## Crystals of space group P4/mmm: volume per atom, net spin moment per atom and formation energy

The table below lists volume per atom, net spin moment per atom and formation energy for 11 crystals of space group P4/mmm. All values are calculated, using PBE in VASP.

| crystal | volume per atom (Å³) | net moment per atom (μB) | formation energy (eV/atom) |
|---|---|---|---|
| GaNi15Cu4 | 11.1 | 0.34 | −0.024 |
| Mn2GaAu | 15.3 | 0.00 | −0.050 |
| Ti8Mn2NiCu | 14.8 | 0.00 | −0.155 |
| Lu2MnIn8 | 23.9 | 0.00 | −0.197 |
| Co2Si5 | 13.4 | 0.11 | −0.225 |
| Hf2Ga8Ni | 16.7 | 0.00 | −0.341 |
| Al3Co4B2 | 10.2 | 0.19 | −0.441 |
| Y4Al16Co2Ni | 17.6 | 0.00 | −0.493 |
| TiAl2Co | 13.9 | 0.02 | −0.493 |
| MnCdO2 | 12.6 | 1.24 | −1.085 |
| Sr2MnSnO6 | 12.7 | 0.30 | −2.192 |

Crystals with a larger net spin moment per atom mostly have a smaller volume per atom. It's a tendency, not a rule. Compare MnCdO2 with Al3Co4B2. MnCdO2 has a larger net spin moment per atom (1.24 μB against 0.19 μB). Its volume per atom, though, is larger: 12.6 Å³ against 10.2 Å³. One caveat: some of these crystals exist only on paper. Whether all of them can be made is not shown by these calculations.